Using PBEsol in Quantum ESPRESSO, we obtain the surface energy and work function of 9 films with (10-10) faces. The table below lists the results.

| crystal | crystal structure | film | surface energy (J/m²) | work function (eV) |
|---|---|---|---|---|
| Zr3C2N(10-10) | P6_322 | 14.6 Å | 2.95 | 3.3 |
| FeNi(10-10) | R-3m | 5.7 Å | 2.67 | 4.7 |
| Zr2AlN(10-10) | P6_3/mmc | 14.0 Å | 2.42 | 3.8 |
| Zr(10-10) | hcp | 11.0 Å | 1.83 | 3.9 |
| Pd(10-10) | P6_3/mmc | 9.5 Å | 1.79 | 5.3 |
| Y2In(10-10) | P6_3/mmc | 13.8 Å | 1.19 | 3.6 |
| CoCu3Sn4(10-10) | P-3m1 | 3.5 Å | 1.00 | 4.4 |
| YMg2(10-10) | P6_3/mmc | 10.4 Å | 0.96 | 3.4 |
| YGaPb(10-10) | P-62m | 6.6 Å | 0.87 | 3.6 |

Pd(10-10) has the largest work function in the table, 5.3 eV, and Zr3C2N(10-10) has the smallest, 3.3 eV. Comparing the work function with the surface energy, we see no consistent pattern in this table. Of the crystals in the table, 3 contain yttrium. Their mean work function is 3.5 eV, that of the others 4.2 eV.